## Defect formation energy and gap between filled and empty levels of sulfur vacancies

VASP was used to calculate defect formation energy and gap between filled and empty levels at the PBE level for 8 sulfur vacancies, and the table reports the values obtained.

```
crystal     crystal structure                                                                             defect  defect formation energy (eV)  gap between filled and empty levels (eV)
PtSn2Se3S3                  –                                   S vacancy (site 1 of 3), sheet, cell of 26 atoms                          1.62                                      0.27
Cd2SeS                     Pm                                          S vacancy (site 4 of 4), cell of 31 atoms                          2.45                                      1.09
GeSeS                       –                                                 S vacancy, sheet, cell of 35 atoms                          0.26                                      0.00
Sn4TeSe2S5                 Cm                                          S vacancy (site 4 of 4), cell of 23 atoms                          0.99                                      0.00
GaInS2                      –                                  S vacancy (next to 3 Ga), sheet, cell of 35 atoms                          2.95                                      0.78
Pb4TeSeS2                 R3m  S vacancy (site 2 of 2), −2% biaxial strain in the (0001) plane, cell of 31 atoms                          2.08                                      0.00
CaS                    I4/mmm               S vacancy, −1.5% biaxial strain in the (001) plane, cell of 31 atoms                          0.41                                      0.25
MgZn5S6                    Cm                                          S vacancy (site 4 of 6), cell of 35 atoms                          3.58                                      2.13
```

The largest value of defect formation energy is found for the S vacancy in MgZn5S6, the smallest for the S vacancy in GeSeS. The two values are 3.58 eV and 0.26 eV. In general, where the gap between filled and empty levels is larger, the defect formation energy is higher too. Compare the S vacancy in CaS (gap between filled and empty levels 0.25 eV, defect formation energy 0.41 eV) with the S vacancy in Pb4TeSeS2 (gap between filled and empty levels 0.00 eV, defect formation energy 2.08 eV). Here the crystal with the larger gap between filled and empty levels has the lower defect formation energy.

Defect energies are for neutral defects and for atoms exchanged with the pure elements.